### Calculated change in volume per atom, substitution energy and distance to the site's neighbours for point defects in crystals that contain aluminium

We use SevenNet with SevenNet-l3i5 to calculate the change in volume per atom, substitution energy and distance to the site's neighbours of 9 point defects in crystals that contain aluminium. The table shows the results.

```
crystal      crystal structure                                                              defect  change in volume (%)  substitution energy (eV)  mean distance to neighbours (Å)
LuAl2GaO6                   R3                                          Sn-doped, cell of 40 atoms                   2.8                      2.32                             2.16
AlGa5PN5                    R3                                          Sn-doped, cell of 24 atoms                   3.4                      2.03                             2.23
AlInCu2S4                  I-4                                          Co-doped, cell of 32 atoms                  -0.1                      0.69                             2.25
AlGaInAs3                 P3m1                                          Sn-doped, cell of 24 atoms                   0.2                      0.45                             2.66
Al2Ga4As3P3                 Pm                                          Se-doped, cell of 24 atoms                   1.8                     -0.22                             2.57
Al3GaO6                     R3                                          Si-doped, cell of 40 atoms                  -1.5                     -0.25                             1.86
AlGaInP3                  P3m1  Mg-doped, +1% biaxial strain in the (0001) plane, cell of 24 atoms                  -0.4                     -0.47                             2.48
Sc3AlN                   Pm-3m                                          Sb-doped, cell of 35 atoms                   0.0                     -1.19                             3.20
YAlAsP                    Pmm2                                           S-doped, cell of 32 atoms                  -0.5                     -1.38                             2.58
```

Of all the crystals here, Sn-doped LuAl2GaO6 shows the highest substitution energy, at 2.32 eV, while S-doped YAlAsP shows the lowest substitution energy, at -1.38 eV. The substitution energy and the change in volume per atom mostly rise together: a higher substitution energy usually comes with a larger change in volume per atom. Co-doped AlInCu2S4 does not follow this trend. Its substitution energy is higher than that of Se-doped Al2Ga4As3P3 (0.69 eV against -0.22 eV), but its change in volume per atom is smaller (-0.1 % against 1.8 %). We find a further exception in Si-doped Al3GaO6 and Sb-doped Sc3AlN. Although Si-doped Al3GaO6 has the higher substitution energy (-0.25 eV for Si-doped Al3GaO6, -1.19 eV for Sb-doped Sc3AlN), its change in volume per atom of -1.5 % is smaller than the 0.0 % of Sb-doped Sc3AlN. Averaged over the 6 crystals that contain gallium, the substitution energy is 0.64 eV. For the remaining crystals, the mean is -0.63 eV. These energies describe neutral defects, with atoms exchanged with the pure elements.